### Crystals of space group P4/mmm that contain bromine: Young's modulus and elastic constant C33

Below are 15 crystals of space group P4/mmm that contain bromine. Their Young's modulus and elastic constant C33 were calculated using PET-OMAD-S as implemented in UPET 0.3.1.

| crystal | Young's modulus (GPa) | C33 (GPa) |
|---|---|---|
| Cs2IBr | 12.25 | 25.2 |
| Rb2AgBiBr6 | 15.56 | 29.6 |
| K2IBr | 16.64 | 30.8 |
| K3I2Br | 16.92 | 36.3 |
| K2PdBr4 | 17.30 | 20.0 |
| Tl2IBr | 17.42 | 46.8 |
| CsSnI2Br | 19.74 | 45.9 |
| Rb3I2Br | 19.96 | 30.7 |
| SrLi4Se2Br2 | 22.29 | 39.4 |
| CsCaIBr2 | 25.39 | 40.8 |
| Cs2SnPbBrCl5 | 26.51 | 56.7 |
| Cs2CuSbBr6 | 30.56 | 41.2 |
| CsCdIBr2 | 34.65 | 49.7 |
| Mg2GePBr3 | 72.14 | 103.7 |
| MgZr2BrN3 | 190.45 | 232.4 |

At the top end, MgZr2BrN3 reaches a Young's modulus of 190.45 GPa, and at the bottom end Cs2IBr has 12.25 GPa. In most cases a crystal with a higher elastic constant C33 also has a higher Young's modulus. Compare Tl2IBr and SrLi4Se2Br2: 46.8 GPa against 39.4 GPa for the elastic constant C33, but 17.42 GPa against 22.29 GPa for the Young's modulus, so the Young's modulus of Tl2IBr is lower despite its higher elastic constant C33. Likewise, Rb2AgBiBr6 has a higher elastic constant C33 than K2PdBr4 (29.6 GPa and 20.0 GPa respectively), although the Young's modulus of Rb2AgBiBr6, 15.56 GPa, is lower than that of K2PdBr4, 17.30 GPa.